We calculate the minimum direct gap and mean nearest-neighbour distance of 18 crystals that contain germanium with r2SCAN, using VASP 6.6.1, and collect the results in the table below.

| crystal | minimum direct gap (eV) | mean nearest-neighbour distance (Å) |
|---|---|---|
| Si2GeSn3N8 (Pm) | 1.721 | 1.8406 |
| Ti3GeO8 (P312) | 4.036 | 1.7787 |
| SiGeO4 (P2/c) | 4.199 | 1.7837 |
| Mg3SiGe2N6 (C2/m) | 3.511 | 2.0131 |
| Zr2SiGeO8 (I-4m2) | 5.447 | 1.7600 |
| BaSrZrGeO6 (F-43m) | 4.695 | 2.1187 |
| GeC (R-3m) | 1.962 | 1.7859 |
| Zr3Ge3N8 (C2) | 1.997 | 1.8903 |
| Ti3GeO8 (Pm) | 3.634 | 1.8212 |
| Ba3HfGeO7 (I4mm) | 3.338 | 2.1732 |
| SiGe4SnN8 (Pm) | 2.382 | 1.8171 |
| Si2GeSnO8 (Cmmm) | 3.398 | 1.8197 |
| Hf2WGeO8 (P2) | 1.166 | 1.9508 |
| Al2Ge2O7 (C2/c) | 4.357 | 1.7409 |
| Ge5Te3Se2 (R-3m) | 0.217 | 2.9030 |
| Si2Ge2SnC (Imm2) | 0.588 | 2.1172 |
| Sr2Ge (Pnma) | 0.666 | 3.2081 |
| Si5GeN8 (Pm) | 4.829 | 1.7364 |

The minimum direct gap ranges from 0.217 eV for Ge5Te3Se2 up to 5.447 eV for Zr2SiGeO8. As the minimum direct gap rises, the mean nearest-neighbour distance tends to fall. BaSrZrGeO6 and GeC go against the tendency. The minimum direct gap of BaSrZrGeO6 is larger (4.695 eV, compared with 1.962 eV), and still its mean nearest-neighbour distance is larger: 2.1187 Å compared with 1.7859 Å.